Here, 11 sheets that contain antimony are listed with their ionisation energy and band gap. Each value was computed with SCAN in VASP. The crystal structures had been relaxed with PBE+D3(BJ) before these calculations.

```
crystal,form,ionisation energy (eV),band gap (eV)
Bi2Sb2Te3S3,single layer,5.58,0.9
Sb6Te8S,2 layers,4.85,0.5
Sb2Se3,2 layers,5.12,0.9
Sb4Te3Se3,single layer,5.23,0.7
BiSbTe3,single layer,5.20,0.9
BiSbTe2Se,2 layers,4.98,0.5
Sb2S3,2 layers,6.06,1.2
MnBiSbTe4,2 layers,4.48,0.4
AgSbBr4,3 layers,6.31,1.6
SbBr3,2 layers,6.88,2.6
BiSbTeSe2,2 layers,5.49,0.7
```

- SbBr3 has a band gap of 2.6 eV. This is the largest band gap in the table. MnBiSbTe4 has the smallest band gap, at 0.4 eV.
- Crystals with a higher ionisation energy tend to have a larger band gap as well. This is a general trend and not a strict rule.
- The trend does not hold for BiSbTeSe2 and Sb2Se3. BiSbTeSe2 has an ionisation energy of 5.49 eV, while Sb2Se3 has 5.12 eV. However, BiSbTeSe2 has a band gap of 0.7 eV, which is smaller than the 0.9 eV of Sb2Se3.